# Point defects in crystals that contain zinc: distance to the site's neighbours, maximum gap near the Fermi level and change in volume per atom

The table below holds distance to the site's neighbours, maximum gap near the Fermi level and change in volume per atom for 17 point defects in crystals that contain zinc. All values were calculated with PBE using the unnamed code.

| crystal | crystal structure | defect | mean distance to neighbours (Å) | max. gap near the Fermi level (eV) | change in volume (%) |
|---|---|---|---|---|---|
| ZnSb2O4 | P4_2/mbc | Cd-doped, cell of 28 atoms | 2.2981 | 2.690 | 3.8 |
| ZnSnO3 | C2/m | Sb-doped, cell of 30 atoms | 2.1502 | 1.489 | 3.6 |
| KZnF3 | cubic perovskite | Cd-doped, cell of 40 atoms | 2.2134 | 3.556 | 2.8 |
| MgZnSiGeO6 | R3 | Cd-doped, cell of 40 atoms | 2.2647 | 3.029 | 2.6 |
| MgZn3Cd2O6 | C2 | 25% Sb | 2.1642 | 0.972 | 1.8 |
| InGaZnO4 | R3m | Cd-doped, cell of 49 atoms | 2.1960 | 1.030 | 1.3 |
| ZnAl2Se4 | I-4 | 10% Ge | 2.5755 | 1.095 | 1.1 |
| Mg3Zn2O5 | Immm | B-doped, cell of 50 atoms | 1.8927 | 2.213 | 1.1 |
| Mg2ZnCdTe4 | P1 | Al-doped, cell of 32 atoms | 2.7429 | 1.190 | 0.9 |
| MnZn2Te3 | Imm2 | I-doped, cell of 36 atoms | 2.9038 | 1.199 | 0.7 |
| MgZnO2 | Cm | N-doped, cell of 32 atoms | 2.0354 | 1.003 | 0.7 |
| ZnF2 | rutile | Al-doped, cell of 48 atoms | 1.8548 | 3.398 | 0.3 |
| Zn2Cd2SiGeS8 | C2/m | Al-doped, cell of 56 atoms | 2.4648 | 0.260 | -0.4 |
| MgZn2HgTe4 | P-4m2 | Cu-doped, cell of 32 atoms | 2.6122 | 0.590 | -1.0 |
| Y3ZnTlP4 | P-43m | Hg-doped, cell of 36 atoms | 2.9967 | 0.415 | -1.0 |
| ZnPt3O6 | Cmmm | Co-doped, cell of 40 atoms | 1.9466 | 0.568 | -1.8 |
| Zn3Be2Te3Se2 | R3m | P-doped, cell of 30 atoms | 2.3003 | 0.820 | -3.2 |

Crystals with a larger change in volume per atom mostly have a larger maximum gap near the Fermi level as well. Counterexample: change in volume per atom of MgZn3Cd2O6 with 25% Sb is larger than that of Al-doped ZnF2 (1.8 %, 0.3 %), yet the maximum gap near the Fermi level of MgZn3Cd2O6 with 25% Sb is smaller (0.972 eV, 3.398 eV). Cd-doped KZnF3 has the largest maximum gap near the Fermi level in the table, 3.556 eV. Al-doped Zn2Cd2SiGeS8 has the smallest, 0.260 eV.